## Computed values for antimony-doped crystals: distance to the site's neighbours and substitution energy

The table lists the distance to the site's neighbours and substitution energy of 9 antimony-doped crystals, calculated with LDA in CP2K 2026.2.

```
crystal   crystal structure                                                                 defect  mean distance to neighbours (Å)  substitution energy (eV)
GaS                    R-3m                                             Sb-doped, cell of 52 atoms                            2.539                       2.5
MgGeP2                I-42d                                             Sb-doped, cell of 32 atoms                            2.572                       1.7
SnS2              CdI2 type   Sb-doped, −1.2% biaxial strain in the (0001) plane, cell of 27 atoms                            2.613                       1.1
HgZnTe2                P3m1                                             Sb-doped, cell of 36 atoms                            2.593                       1.0
SiGe3Sn2               P3m1                                             Sb-doped, cell of 24 atoms                            2.704                       0.7
GeBi2Te4               R-3m                                             Sb-doped, cell of 28 atoms                            3.064                       0.4
Te                       C2  Sb-doped, +1.5% biaxial strain in the (11-20) plane, cell of 24 atoms                            2.954                       0.1
TeSe                 P3_221   Sb-doped, +1.6% biaxial strain in the (0001) plane, cell of 24 atoms                            2.910                       0.1
Se                   P3_121                                             Sb-doped, cell of 27 atoms                            2.654                       0.0
```

The substitution energy mostly runs against the distance to the site's neighbours: crystals with a larger distance to the site's neighbours generally show a lower substitution energy. Compare Sb-doped GeBi2Te4 with Sb-doped Se: the distance to the site's neighbours is larger for Sb-doped GeBi2Te4 (3.064 Å) than for Sb-doped Se (2.654 Å), while the substitution energy of Sb-doped GeBi2Te4 (0.4 eV) is higher than that of Sb-doped Se (0.0 eV). This is an exception to the tendency. With 2.5 eV, the substitution energy of Sb-doped GaS is the highest in the table. The substitution energy of Sb-doped Se, 0.0 eV, is the lowest. Defect energies here are for neutral defects, with atoms exchanged with the pure elements.